## Calculated elastic constant C11 and density of crystals that contain oxygen

Below are elastic constant C11 and density of 7 crystals that contain oxygen. All values were calculated with optB88-vdW in VASP.

```
crystal,C11 (GPa),density (g/cm³)
HfPbO3 (cubic perovskite),341.9,10.189
PbZrO3 (cubic perovskite),313.5,7.933
PbTiO3 (cubic perovskite),309.0,8.174
SnPbO3 (cubic perovskite),285.2,8.985
Ca3PbO (Pm-3m),113.1,5.059
Sr3PbO (Pm-3m),91.9,5.870
Ba3PbO (Pm-3m),73.8,6.316
```

The elastic constant C11 and the density tend to rise together: a higher elastic constant C11 mostly comes with a higher density. An exception: PbZrO3 has a higher elastic constant C11 than SnPbO3 (313.5 GPa against 285.2 GPa), while its density is lower (7.933 g/cm³ against 8.985 g/cm³). Ca3PbO is also an exception. Its elastic constant C11 is higher than that of Ba3PbO (113.1 GPa against 73.8 GPa), yet its density is lower (5.059 g/cm³ against 6.316 g/cm³).